The table below lists the minimum direct gaps of 8 crystals of four elements, calculated with rSCAN in VASP. For the relaxation of the structures, which was done first, PBE was used. Unlike the other columns, the mean atomic mass is derived from the formula rather than from the calculations.

| crystal | structure | mean atomic mass (u) | minimum direct gap (eV) |
|---|---|---|---|
| NaScTi2O6 | I-42m | 26.0 | 2.45 |
| K2NaNb3O9 | P3m1 | 34.9 | 2.97 |
| Zr2HfGeO8 | Cm | 46.8 | 4.24 |
| SrTi2PbO6 | Pmm2 | 48.7 | 3.21 |
| AlGaIn2P4 | R3m | 56.3 | 1.18 |
| Ge2SnTe2Se | P3m1 | 99.7 | 0.66 |
| Mn2InCuTe4 | I-42m | 99.8 | 1.22 |
| SnPb5Se2S4 | C2/m | 120.1 | 0.50 |

Across the table, the minimum direct gap is usually smaller where the mean atomic mass is higher. Compared with NaScTi2O6, Zr2HfGeO8 has a higher mean atomic mass (46.8 u versus 26.0 u) but a larger minimum direct gap (4.24 eV versus 2.45 eV), contrary to the general pattern.